We calculated the ionisation energy, electron affinity and band gap of 12 films with (11-20) faces. The method was optB88-vdW, and the program was SIESTA. The results fill the table below. A separate method, PBEsol, was used earlier to relax the crystal structures.

| crystal | crystal structure | film | ionisation energy (eV) | electron affinity (eV) | band gap (eV) |
|---|---|---|---|---|---|
| YAlO3(11-20) | R-3c | 10.5 Å | 6.7 | 2.513 | 4.2 |
| MgSe(11-20) | wurtzite | 4.2 Å | 6.5 | 3.218 | 3.3 |
| MgZnPI(11-20) | P3m1 | 4.3 Å | 5.6 | 3.154 | 2.4 |
| SrCa4S5(11-20) | R-3m | 8.1 Å | 4.3 | 2.003 | 2.3 |
| AlBiO3(11-20) | R3c | 8.0 Å | 5.9 | 3.809 | 2.1 |
| GaIn2P3(11-20) | P3m1 | 4.1 Å | 5.4 | 3.618 | 1.8 |
| Pb2SeS(11-20) | P3m1 | 4.2 Å | 4.9 | 3.558 | 1.3 |
| Ga2InAs3(11-20) | P3m1 | 8.2 Å | 5.0 | 3.891 | 1.1 |
| Sn2TeS(11-20) | R-3m | 4.3 Å | 4.8 | 3.703 | 1.1 |
| BaNiF6(11-20) | – | 11 Å, F at the surface | 8.3 | 7.258 | 1.1 |
| TlBiTeSe(11-20) | R3m | 6.6 Å | 4.5 | 4.207 | 0.3 |
| AlIn2Sb2N(11-20) | P3m1 | 8.3 Å | 4.8 | 4.508 | 0.2 |

- The band gap ranges from 0.2 eV for AlIn2Sb2N(11-20) up to 4.2 eV for YAlO3(11-20).
- Crystals with a larger electron affinity mostly have a smaller band gap. The rule is not strict, though.
- Not every crystal fits. MgSe(11-20) has a larger electron affinity than SrCa4S5(11-20), 3.218 eV against 2.003 eV. Yet its band gap is larger, 3.3 eV against 2.3 eV.